## Calculated Young's modulus, formation energy and bulk modulus for crystals of two elements

For 10 crystals of two elements, Young's modulus, formation energy and bulk modulus were computed at the PBEsol level with the unnamed code, as listed below.

| crystal | structure | Young's modulus (GPa) | formation energy (eV/atom) | bulk modulus (GPa) |
|---|---|---|---|---|
| SrCd | CsCl type | 44.08 | -0.32 | 28 |
| Ti3Ni2 | P-3m1 | 91.78 | -0.14 | 141 |
| TiMo3 | Cmmm | 247.25 | -0.07 | 231 |
| Al2Ru | Pnma | 225.82 | -0.60 | 173 |
| ZnCu | CsCl type | 102.03 | -0.10 | 136 |
| Ge7Sn | Pmn2_1 | 98.08 | 0.05 | 63 |
| NbN | NiAs type | 528.04 | -1.32 | 342 |
| Ir3Ge | I4/mcm | 329.73 | -0.11 | 312 |
| TiO2 | P3_121 | 34.96 | -3.01 | 33 |
| Co4W | I4/m | 324.08 | 0.00 | 265 |

As a rule, the entries with higher Young's moduli also show higher bulk moduli. The trend breaks for SrCd and TiO2. Although the Young's modulus of SrCd is higher, at 44.08 GPa against 34.96 GPa, its bulk modulus of 28 GPa is lower than the 33 GPa of TiO2. Of all entries, NbN reaches the highest bulk modulus (342 GPa), while SrCd has the lowest (28 GPa).